For 10 elemental crystals, we calculated Drude plasma energy and bulk modulus with AM05 as implemented in VASP, and the results are collected below.

| crystal | Drude plasma energy (eV) | bulk modulus (GPa) |
|---|---|---|
| Pd (fcc) | 7.504 | 202.32 |
| K (fcc) | 4.149 | 3.45 |
| Li (bcc) | 6.671 | 13.36 |
| Ti (P6/mmm) | 3.257 | 117.86 |
| Ni (fcc) | 7.319 | 226.95 |
| Rb (bcc) | 3.728 | 2.70 |
| Sr (hcp) | 2.435 | 11.73 |
| Ir (fcc) | 10.753 | 395.31 |
| Au (fcc) | 8.964 | 173.66 |
| Ru (hcp) | 8.935 | 353.74 |

At one end of the bulk modulus range we find Ir with 395.31 GPa, and at the other end Rb with 2.70 GPa. As a rule, crystals with a higher bulk modulus here also have a higher Drude plasma energy, though not every pair follows it. The tendency does not hold for Ti compared with K. Although the bulk modulus of Ti is higher, at 117.86 GPa against 3.45 GPa, its Drude plasma energy of 3.257 eV is lower than the 4.149 eV of K.